### Calculated maximum shift of a host atom, maximum gap near the Fermi level, maximum atomic spin moment and defect formation energy of point defects in crystals that contain fluorine

For 9 point defects in crystals that contain fluorine, the maximum shift of a host atom, maximum gap near the Fermi level, maximum atomic spin moment and defect formation energy were calculated with PBEsol using GPAW. The results are given below.

\begin{tabular}{lrrrrrr}
\hline
crystal & crystal structure & defect & max. shift of a host atom (Å) & max. gap near the Fermi level (eV) & max. spin moment of an atom (μB) & defect formation energy (eV) \\
\hline
LuYF6 & Fm-3m & Y interstitial, cell of 33 atoms & 0.677 & 5.08 & 0.2 & 3.0 \\
SrF2 & fluorite & F interstitial, cell of 25 atoms & 0.076 & 6.77 & 0.3 & 0.7 \\
Cs2MnF6 & Fm-3m & Mn vacancy, cell of 35 atoms & 1.037 & 1.81 & 2.7 & 14.4 \\
K2Na3F5 & R-3m & H interstitial, cell of 31 atoms & 0.146 & 2.37 & 0.2 & 2.8 \\
MnNiF4 & Cmmm & Ni vacancy, cell of 23 atoms & 0.239 & 0.48 & 4.0 & 0.1 \\
RbKMg2F6 & P4/mmm & K-on-Mg antisite, cell of 30 atoms & 0.297 & 7.38 & 0.1 & 7.6 \\
AlF3 & Cmcm & Al vacancy (site 2 of 2), cell of 23 atoms & 0.396 & 6.67 & 0.4 & 3.6 \\
MnFe3F8 & Cmmm & Mn-on-Fe antisite (site 1 of 2), cell of 24 atoms & 0.053 & 0.32 & 4.5 & -1.1 \\
BaClF & P4/nmm & Ba vacancy, cell of 23 atoms & 0.230 & 5.85 & 0.1 & 11.4 \\
\hline
\end{tabular}

Of the crystals listed, the Mn vacancy in Cs2MnF6 has the largest maximum shift of a host atom (1.037 Å) and the Mn-on-Fe antisite in MnFe3F8 the smallest maximum shift of a host atom (0.053 Å). The maximum shift of a host atom is mostly larger where the defect formation energy is higher, though not in every case. The Ba vacancy in BaClF and the Y interstitial in LuYF6 run against this tendency: the Ba vacancy in BaClF has the higher defect formation energy (11.4 eV against 3.0 eV), yet its maximum shift of a host atom is smaller (0.230 Å against 0.677 Å). One more deviation occurs between the H interstitial in K2Na3F5 and the Ni vacancy in MnNiF4. Despite the higher defect formation energy of the H interstitial in K2Na3F5 (2.8 eV, compared with 0.1 eV for the Ni vacancy in MnNiF4), its maximum shift of a host atom is smaller: 0.146 Å against 0.239 Å. Only neutral defects are treated, and atoms removed or added are taken from or given to the pure elements.